### The density of states near the Fermi level and work function of films that contain gallium, as calculated

The table below gives the density of states near the Fermi level and work function of 14 films that contain gallium, as calculated with LDA in VASP. Structural relaxation had been carried out beforehand with PBEsol.

```
crystal,crystal structure,film,DOS within 0.2 eV of the Fermi level (states/eV per atom),work function (eV)
LaGa2(11-20),P6/mmm,10.7 Å,0.9,4.07
Ta9Ga4Pb2(100),–,"10 Å, Pb at the surface",0.6,4.37
Ga4In2Cu3Au9(110),–,"8 Å, Ga at the surface",0.4,5.00
Al2GaCo3(110),P4/mmm,8.0 Å,0.8,5.11
TiGa3(100),I4/mmm,7.5 Å,0.7,4.63
AlGa2Fe4(001),–,"10 Å, Ga at the surface",0.8,4.28
Al2Ga2PdGe(11-20),R3m,8.6 Å,0.3,4.67
GaFe3(110),Fm-3m,8.0 Å,1.0,5.05
Zr3Ga2(100),P4/mbm,7.3 Å,1.4,3.96
MnGaNi2(100),I4/mmm,3.7 Å,0.6,4.60
Ta3Ga2(100),–,"10 Å, Ga at the surface",0.7,4.65
Al6Ga(100),C2/m,14.1 Å,0.4,4.15
GaSb(100),I-4m2,8.2 Å,0.4,4.75
GaRu3(0001),P6_3/mmc,6.5 Å,1.3,5.12
```

No clear relation between the density of states near the Fermi level and the work function can be seen in this table.